# A table of crystals of space group Fmm2 with band gaps

Here are 10 crystals of space group Fmm2. We calculated their band gaps with PBE, using VASP. The mean atomic mass isn't a calculated result. It follows straight from the formula.

```
crystal   band gap (eV)  mean atomic mass (u)
P                  0.00                    31
Si2As              0.00                    44
RuSi6              0.00                    39
Ta2SiO3            0.00                    73
Al6W               0.00                    49
Pb4Te3Se           0.63                   161
GaN                1.15                    42
PbSe               1.55                   143
RbTlS              2.00                   107
ScAl7N8            2.93                    22
```

Sort by the band gap and look at the mean atomic mass. It jumps around. No clear relation. Mean band gap: 0.00 eV for the 3 crystals that contain silicon, 1.18 eV for the others.

Keep in mind that PBE tends to give band gaps below the measured values.